## Computed formation energy, volume per atom, density and refractive index at 193 nm for a set of crystals that contain aluminium

Table 1 gives calculated values of formation energy, volume per atom, density and refractive index at 193 nm for 7 crystals that contain aluminium. The calculations used LAK and were run in VASP.

```
crystal,structure,formation energy (eV/atom),volume per atom (Å³),density (g/cm³),refractive index at 193 nm
Al8Pt7Ru,Pm-3m,-0.9443,14.4,12.1,2.29
Al8Pt3Ru5,Pm-3m,-0.9847,13.7,9.9,2.37
AlRu,CsCl type,-0.7484,13.5,7.9,2.34
Al8Pt5Ru3,Pm-3m,-0.9659,14.0,11.0,2.44
Li8Al3GaRh4,P-43m,-0.4917,13.6,4.7,1.10
Li8AlGa3Rh4,P-43m,-0.4909,13.7,5.3,1.18
Al2Mo3,P4/mbm,-0.0666,15.7,7.2,1.39
```

The refractive index at 193 nm ranges from 1.10 for Li8Al3GaRh4 to 2.44 for Al8Pt5Ru3. Where the density is higher, the refractive index at 193 nm is usually higher as well.

The trend does not hold for Al8Pt7Ru relative to Al8Pt3Ru5. The density is higher for Al8Pt7Ru (12.1 g/cm³) than for Al8Pt3Ru5 (9.9 g/cm³). The refractive index at 193 nm of Al8Pt7Ru (2.29) is nonetheless lower than that of Al8Pt3Ru5 (2.37). A mean refractive index at 193 nm of 2.36 is found for the 4 crystals that contain ruthenium. The other crystals give a mean of 1.22.